Below are 6 sheets that contain selenium with their energy above the bulk, work function and layer spacing. Each value was computed in SIESTA at the LDA level.

```
crystal         form  energy above the bulk (J/m²)  work function (eV)  layer spacing (Å)
PtSe2       3 layers                         0.454                 5.0              5.023
TiSe2       2 layers                         0.401                 5.6              5.869
HfTaSe4     4 layers                         0.381                 5.2              5.979
TaPtSeS3    2 layers                         0.359                 5.1              5.674
HfTiTe2Se2  2 layers                         0.357                 5.2              6.301
TaSbSe4     2 layers                         0.352                 5.7              6.099
```

In most cases, where the energy above the bulk is higher, the layer spacing is smaller. Compare TiSe2 and TaPtSeS3. TiSe2 has the higher energy above the bulk, 0.401 J/m² against 0.359 J/m². Its layer spacing, 5.869 Å, is still larger than the 5.674 Å of TaPtSeS3.